This brief covers 6 point defects in crystals that contain aluminium. Their defect formation energy and gap between filled and empty levels, as listed in the table, were calculated with PBEsol in GPAW.

<table>
<tr><th>crystal</th><th>crystal structure</th><th>defect</th><th>defect formation energy (eV)</th><th>gap between filled and empty levels (eV)</th></tr>
<tr><td>KAlSiO4</td><td>P6_3</td><td>Al interstitial, cell of 43 atoms</td><td>3.3</td><td>1.018</td></tr>
<tr><td>Ga3AlAs4</td><td>Pmm2</td><td>Al-on-Ga antisite (site 2 of 2), cell of 32 atoms</td><td>−0.2</td><td>0.803</td></tr>
<tr><td>Al2In3As4P</td><td>R3m</td><td>P-on-As antisite (next to 1 Al and 3 In), cell of 30 atoms</td><td>−0.2</td><td>0.454</td></tr>
<tr><td>Al6GaSb7</td><td>I-4m2</td><td>Al interstitial, cell of 29 atoms</td><td>1.9</td><td>0.000</td></tr>
<tr><td>AlGaInSb3</td><td>P3m1</td><td>Sb vacancy (next to 3 Al and 1 Ga), cell of 23 atoms</td><td>3.1</td><td>0.000</td></tr>
<tr><td>AlAs</td><td>wurtzite</td><td>Cu interstitial, cell of 37 atoms</td><td>1.8</td><td>0.000</td></tr>
</table>

For these crystals, gap between filled and empty levels and defect formation energy vary largely independently of one another.

Defect energies are stated for neutral defects, with atoms exchanged with the pure elements.